### Elastic constant C12, formation energy and Debye temperature of crystals that contain zirconium

This table gives elastic constant C12, formation energy and Debye temperature for 15 crystals that contain zirconium. Calculations done in MACE at the MACE-MPA-0 level.

```json
[
  {"crystal": "Zr3HfS8 (R-3m)", "C12 (GPa)": 48.69, "formation energy (eV/atom)": -1.34, "elastic Debye temperature (K)": 413.2},
  {"crystal": "Zr3Ge4Sn (P-43m)", "C12 (GPa)": 51.28, "formation energy (eV/atom)": 0.29, "elastic Debye temperature (K)": 98.0},
  {"crystal": "ZrHgS3 (R-3c)", "C12 (GPa)": 64.04, "formation energy (eV/atom)": -0.82, "elastic Debye temperature (K)": 248.8},
  {"crystal": "ZrAl3 (Cu3Au type)", "C12 (GPa)": 74.82, "formation energy (eV/atom)": -0.47, "elastic Debye temperature (K)": 493.3},
  {"crystal": "Ba3ZrSn2O9 (P4/mmm)", "C12 (GPa)": 76.47, "formation energy (eV/atom)": -2.68, "elastic Debye temperature (K)": 475.6},
  {"crystal": "CaZrAl2O6 (P4/mmm)", "C12 (GPa)": 117.39, "formation energy (eV/atom)": -3.03, "elastic Debye temperature (K)": 802.6},
  {"crystal": "ZrNi3 (Cu3Au type)", "C12 (GPa)": 126.84, "formation energy (eV/atom)": -0.41, "elastic Debye temperature (K)": 456.4},
  {"crystal": "ZrTi5O6 (P-62m)", "C12 (GPa)": 127.71, "formation energy (eV/atom)": -2.51, "elastic Debye temperature (K)": 508.6},
  {"crystal": "Zr2Ti2CN3 (R-3m)", "C12 (GPa)": 144.51, "formation energy (eV/atom)": -1.53, "elastic Debye temperature (K)": 733.1},
  {"crystal": "ZrTi4N5 (I4/m)", "C12 (GPa)": 146.69, "formation energy (eV/atom)": -1.73, "elastic Debye temperature (K)": 745.0},
  {"crystal": "Zr3N4 (Fd-3m)", "C12 (GPa)": 148.32, "formation energy (eV/atom)": -1.49, "elastic Debye temperature (K)": 458.0},
  {"crystal": "Zr2CN (P4/mmm)", "C12 (GPa)": 151.97, "formation energy (eV/atom)": -1.38, "elastic Debye temperature (K)": 723.6},
  {"crystal": "ZrHfTi2N4 (P4mm)", "C12 (GPa)": 207.04, "formation energy (eV/atom)": -1.74, "elastic Debye temperature (K)": 606.2},
  {"crystal": "ZrHf5N6 (P4/mmm)", "C12 (GPa)": 226.59, "formation energy (eV/atom)": -1.80, "elastic Debye temperature (K)": 465.0},
  {"crystal": "ZrNb2CN2 (I4/mmm)", "C12 (GPa)": 270.18, "formation energy (eV/atom)": -0.99, "elastic Debye temperature (K)": 415.9}
]
```

For Debye temperature, CaZrAl2O6 is at the top with 802.6 K and Zr3Ge4Sn at the bottom with 98.0 K. Debye temperature and formation energy tend to move in opposite directions here. There are exceptions. Not all pairs follow. For Zr2Ti2CN3, Debye temperature is 733.1 K and formation energy is -1.53 eV/atom. For Ba3ZrSn2O9, Debye temperature is 475.6 K and formation energy is -2.68 eV/atom. So the higher Debye temperature comes with the higher formation energy here.